Below are 8 crystals of three elements. Their density of states near the Fermi level and net spin moment per atom come from rSCAN calculations carried out in VASP 6.6.1. All structures were taken after a relaxation with PBE. The mean atomic mass is not a result of the calculations. It follows from the formula.

| crystal | DOS within 0.2 eV of the Fermi level (states/eV per atom) | net moment per atom (μB) | mean atomic mass (u) |
|---|---|---|---|
| CaRuO3 (cubic perovskite) | 0.2 | 0.41 | 37.83 |
| SrRuO3 (Imma) | 0.3 | 0.40 | 47.34 |
| SrRuO3 (I4/mcm) | 0.3 | 0.41 | 47.34 |
| Li2VTe2 (P-4m2) | 0.3 | 0.60 | 64.00 |
| CrSbN (P4/nmm) | 0.5 | 0.18 | 62.59 |
| MnCo2Ni (I4/mmm) | 0.8 | 2.00 | 57.87 |
| NiCuRh (I4mm) | 0.9 | 0.53 | 75.05 |
| CoRu2Mo (P-6m2) | 1.0 | 0.55 | 89.26 |

The density of states near the Fermi level and the mean atomic mass tend to rise together: a higher density of states near the Fermi level usually means a higher mean atomic mass. The tendency does not hold for MnCo2Ni and Li2VTe2. Although MnCo2Ni has the higher density of states near the Fermi level, 0.8 states/eV per atom compared with 0.3 states/eV per atom, its mean atomic mass of 57.87 u is lower than the 64.00 u of Li2VTe2.